### Results for films that contain platinum: net spin moment per atom, density of states near the Fermi level and work function

We calculated the net spin moment per atom, density of states near the Fermi level and work function of 8 films that contain platinum with PBEsol in GPAW. The table reports the results.

| crystal | crystal structure | film | net moment per atom (μB) | DOS within 0.2 eV of the Fermi level (states/eV per atom) | work function (eV) |
|---|---|---|---|---|---|
| NiPt(11-20) | R-3m | 9.4 Å | 0.55 | 1.6 | 4.95 |
| Ni3Pt2(001) | C2/m | 12.4 Å | 0.57 | 1.5 | 4.89 |
| Ni2Ag3Pt3(111) | – | 9 Å, Pt at the surface | 0.19 | 1.2 | 5.65 |
| FeCoNiPt(110) | Pmm2 | 8.4 Å | 1.41 | 1.0 | 5.22 |
| Al3Co5Pt2(110) | – | 10 Å, Pt at the surface | 0.47 | 1.0 | 5.42 |
| Fe3Ni2Pt(100) | C2/m | 7.7 Å | 1.67 | 0.9 | 4.29 |
| FePt2Mo(110) | P4/mmm | 7.7 Å | 0.80 | 0.9 | 4.95 |
| CrPtTe2(11-20) | P-3m1 | 8.4 Å | 0.75 | 0.7 | 4.64 |

On the whole, the crystals with the larger work function are those with the smaller net spin moment per atom. FeCoNiPt(110) and Ni3Pt2(001) form an exception. The work function of FeCoNiPt(110) (5.22 eV) is larger than that of Ni3Pt2(001) (4.89 eV). Even so, the net spin moment per atom of FeCoNiPt(110) (1.41 μB) is larger than that of Ni3Pt2(001) (0.57 μB).

Averaged over the 3 crystals that contain iron, the net spin moment per atom is 1.29 μB. For the remaining crystals the mean is 0.51 μB. At 1.67 μB, the net spin moment per atom of Fe3Ni2Pt(100) is the largest in the table. At the other end stands Ni2Ag3Pt3(111), with 0.19 μB.